Mean nearest-neighbour distance and maximum atomic spin moment in a set of sheets that contain bromine

This section reports calculated mean nearest-neighbour distance and maximum atomic spin moment for 13 sheets that contain bromine. All values come from PBEsol calculations carried out in GPAW.

| crystal | mean nearest-neighbour distance (Å) | max. spin moment of an atom (μB) |
|---|---|---|
| TiNiBr2O2 | 2.132 | 1.4 |
| TiMnBr2O2 | 2.166 | 4.2 |
| Cr4S3Br4O | 2.283 | 2.8 |
| MnFePBr | 2.301 | 2.4 |
| Cr2BrCl5 | 2.343 | 2.7 |
| CrFeBr6 | 2.479 | 3.6 |
| CoBr2 | 2.533 | 2.4 |
| CuBr2 | 2.543 | 0.4 |
| NiIBr | 2.583 | 1.3 |
| FeNi3I4Br4 | 2.589 | 3.4 |
| FeNiI2Br2 | 2.597 | 3.4 |
| Fe3NiI4Br4 | 2.620 | 3.3 |
| FeIBr | 2.657 | 3.3 |

At 4.2 μB, the maximum atomic spin moment of TiMnBr2O2 exceeds that of every other entry, and at 0.4 μB, the maximum atomic spin moment of CuBr2 is below all the rest. The maximum atomic spin moment and the mean nearest-neighbour distance do not appear to be related in any consistent way here.